The table below lists the density of states near the Fermi level and defect formation energy of 10 point defects in crystals that contain carbon, which we calculate with PBEsol in VASP 6.6.1.

| crystal | crystal structure | defect | DOS within 0.4 eV of the Fermi level (states/eV per atom) | defect formation energy (eV) |
|---|---|---|---|---|
| Zr4C3N | Pm-3m | Zr vacancy (next to 4 C and 2 N), cell of 31 atoms | 0.20 | 7.420 |
| Hf2TiCN2 | P-3m1 | Ti vacancy, cell of 23 atoms | 0.20 | 3.887 |
| ZrHfCN | R3m | N vacancy, cell of 27 atoms | 0.23 | 3.294 |
| Hf3MoC4 | R-3m | Mo-on-Hf antisite (site 1 of 2), cell of 32 atoms | 0.27 | 2.221 |
| ScTaC2 | P6_3/mmc | Ta-on-Sc antisite, cell of 32 atoms | 0.29 | -0.511 |
| HfTi3C2N2 | Pmm2 | C vacancy (next to 6 Ti), cell of 31 atoms | 0.31 | 1.227 |
| Ti3SiC2 | P6_3/mmc | C-on-Si antisite, cell of 48 atoms | 0.32 | 3.124 |
| MoSiC2 | R3m | Mo interstitial, cell of 29 atoms | 0.41 | 2.166 |
| TiVCN | R3m | N vacancy, cell of 27 atoms | 0.45 | 1.855 |
| Ti4AlInC2 | P-6m2 | Ti-on-In antisite, −1.5% biaxial strain in the (0001) plane, cell of 32 atoms | 0.56 | 1.032 |

Where the density of states near the Fermi level is higher, the defect formation energy is mostly lower. An exception is the Mo interstitial in MoSiC2: its density of states near the Fermi level of 0.41 states/eV per atom is higher than that of the Ta-on-Sc antisite in ScTaC2 (0.29 states/eV per atom), while its defect formation energy of 2.166 eV is higher than that of the Ta-on-Sc antisite in ScTaC2 (-0.511 eV). Averaged over the 4 crystals that contain hafnium, the density of states near the Fermi level is 0.25 states/eV per atom, compared with 0.37 states/eV per atom for the rest. The defects are neutral, and their energies refer to atoms exchanged with the pure elements.